## Calculated shear modulus, mean nearest-neighbour distance and density of crystals of space group Pm

Calculations with MACE-MPA-0 in MACE gave the shear modulus, mean nearest-neighbour distance and density of the 10 crystals of space group Pm in this table.

| crystal | shear modulus (GPa) | mean nearest-neighbour distance (Å) | density (g/cm³) |
|---|---|---|---|
| ZrHfNiP | 77.12 | 2.4945 | 9.1 |
| FeCo2Ni5 | 98.22 | 2.4844 | 8.8 |
| Ta2NbPN2 | 40.34 | 2.1864 | 10.5 |
| Fe3Pd5 | 54.87 | 2.6235 | 10.0 |
| Ni3Ag3Sn2 | 23.18 | 2.6249 | 9.4 |
| Fe3Co2Ni6Pt | 85.82 | 2.4906 | 9.9 |
| NiCu3Ag2Sn2 | 24.36 | 2.6933 | 9.2 |
| AlGa2InSb4 | 23.22 | 2.6998 | 5.1 |
| ZrHfTi2S8 | 33.07 | 2.5092 | 4.5 |
| Fe3CoB4 | 157.85 | 1.9569 | 7.2 |

As a tendency, the mean nearest-neighbour distance is smaller where the shear modulus is higher. An exception: ZrHfNiP has a higher shear modulus than Ta2NbPN2 (77.12 GPa against 40.34 GPa), and still its mean nearest-neighbour distance of 2.4945 Å is larger than that of Ta2NbPN2, 2.1864 Å. Those that contain cobalt, 3 in all, average 113.96 GPa in shear modulus. The remaining crystals average 39.45 GPa.